## Densities of states near the Fermi level of crystals that contain tantalum

Using FLEUR at the LDA (VWN) level, we obtain the densities of states near the Fermi level for 18 crystals that contain tantalum. The table below summarizes them. A relaxation with PBE+D3(BJ) precedes these calculations and fixes the crystal structures. The mean atomic mass does not come from the calculations. It follows directly from the formula.

| crystal | DOS within 0.2 eV of the Fermi level (states/eV per atom) | mean atomic mass (u) |
|---|---|---|
| TaTe2 (C2/m) | 0.363 | 145.4 |
| TaWTe2Se2 (P-6m2) | 0.830 | 129.7 |
| TaWTeSe3 (P3m1) | 0.644 | 121.6 |
| TaSbAs2I2 (P-6m2) | 0.761 | 117.7 |
| TaPtSe4 (P2/m) | 0.553 | 115.3 |
| TaMoTe3S (P3m1) | 0.601 | 115.3 |
| TaNbTe2Se2 (P-6m2) | 1.055 | 114.5 |
| TaSe2 (R-3m) | 0.533 | 113.0 |
| TaSe2 (CdI2 type) | 0.488 | 113.0 |
| HfTaSe4 (P-6m2) | 0.534 | 112.6 |
| TaMoSe4 (Cm) | 0.537 | 98.8 |
| TaMoSe4 (P-6m2) | 0.451 | 98.8 |
| TaWSe2S2 (P3m1) | 0.440 | 97.8 |
| ScTaTe2S2 (P3m1) | 0.674 | 90.9 |
| TaMoSe2S2 (P3m1) | 0.441 | 83.2 |
| TaNbSe2S2 (P3m1) | 0.840 | 82.7 |
| TaWS4 (Cm) | 0.424 | 82.2 |
| TaNbSeS3 (P3m1) | 0.839 | 74.8 |

Among these crystals, TaNbTe2Se2 has the highest density of states near the Fermi level, 1.055 states/eV per atom, and TaTe2 the lowest, 0.363 states/eV per atom. The data reveal no systematic link between the mean atomic mass and the density of states near the Fermi level.